Computed outward shift of the neighbours and maximum shift of a host atom of selected aluminium vacancies

Listed here are 13 aluminium vacancies together with their outward shift of the neighbours and maximum shift of a host atom. The values come from MACE-MPA-0+D3(BJ) calculations run in MACE 0.3.16.

| crystal | crystal structure | defect | mean outward shift of neighbours (Å) | max. shift of a host atom (Å) |
|---|---|---|---|---|
| Ba2TaAlO6 | Fm-3m | Al vacancy, cell of 39 atoms | 0.101 | 0.101 |
| LiAlO2 | R-3m | Al vacancy, cell of 51 atoms | 0.133 | 0.135 |
| Al2Os | I4/mmm | Al vacancy, −1.6% biaxial strain in the (001) plane, cell of 26 atoms | -0.032 | 0.176 |
| TaAlO4 | Pbcn | Al vacancy, cell of 47 atoms | 0.146 | 0.187 |
| AlGaIn2O6 | R3 | Al vacancy, cell of 39 atoms | 0.198 | 0.221 |
| AlN | wurtzite | Al vacancy, cell of 35 atoms | 0.198 | 0.301 |
| Al5As4P | R3m | Al vacancy (site 5 of 5), cell of 29 atoms | -0.296 | 0.331 |
| InAlN2 | Pmc2_1 | Al vacancy, cell of 31 atoms | 0.250 | 0.346 |
| AlInAsP | R3m | Al vacancy, cell of 27 atoms | -0.114 | 0.483 |
| LaYAl2O6 | R32 | Al vacancy, cell of 39 atoms | 0.124 | 0.509 |
| Na7Al3O8 | P-1 | Al vacancy (site 3 of 3), cell of 35 atoms | 0.229 | 0.695 |
| LuAl3O6 | Cm | Al vacancy (site 2 of 3), cell of 29 atoms | 0.313 | 0.907 |
| Al2In3As5 | R3m | Al vacancy (site 2 of 2), cell of 39 atoms | -0.529 | 2.022 |

Of all entries, the Al vacancy in Al2In3As5 shows the smallest outward shift of the neighbours, -0.529 Å, while the Al vacancy in LuAl3O6 shows the largest, 0.313 Å. In this table, the outward shift of the neighbours and the maximum shift of a host atom show no clear relation to each other.